# Table of elastic constant C33 and elastic constant C13 for crystals that contain gallium

For 18 crystals that contain gallium, the table gives the elastic constant C33 and elastic constant C13 as calculated with r2SCAN in the unnamed plane-wave code.

| crystal | C33 (GPa) | C13 (GPa) |
|---|---|---|
| AlGa2In3As6 (P31m) | 139 | 31.0 |
| LuGa2InO6 (P-3m1) | 285 | 149.4 |
| Sc3GaN4 (R-3m) | 451 | 96.7 |
| YAlGaInO6 (R3) | 213 | 89.4 |
| AlGaAg2Se4 (I-4) | 68 | 50.7 |
| Lu6AlGaO12 (R-3) | 236 | 131.7 |
| GaInCdTe4 (I-4) | 42 | 21.1 |
| Y2AlGaO6 (R3) | 145 | 83.5 |
| Ga6SbAs5 (P3m1) | 141 | 29.7 |
| GaAgTe2 (I-42d) | 59 | 39.1 |
| Ga2InN3 (P6_3mc) | 351 | 96.2 |
| GaBSb2 (P3m1) | 181 | 28.0 |
| YGa2InO6 (P-3m1) | 275 | 148.7 |
| YGaO3 (P6_3cm) | 318 | 144.4 |
| LaGa2N3 (P-3m1) | 371 | 99.5 |
| Sc5GaN6 (P-3m1) | 452 | 95.4 |
| Lu3GaO6 (R-3) | 227 | 131.2 |
| GaPd5P (P4/mmm) | 276 | 126.8 |

Of all entries, LuGa2InO6 has the highest elastic constant C13 (149.4 GPa) and GaInCdTe4 the lowest elastic constant C13 (21.1 GPa). In most cases, a crystal with a higher elastic constant C33 also has a higher elastic constant C13. Not all crystals follow this. Sc5GaN6 has a higher elastic constant C33 than YGa2InO6 (452 GPa against 275 GPa) but a lower elastic constant C13 (95.4 GPa against 148.7 GPa).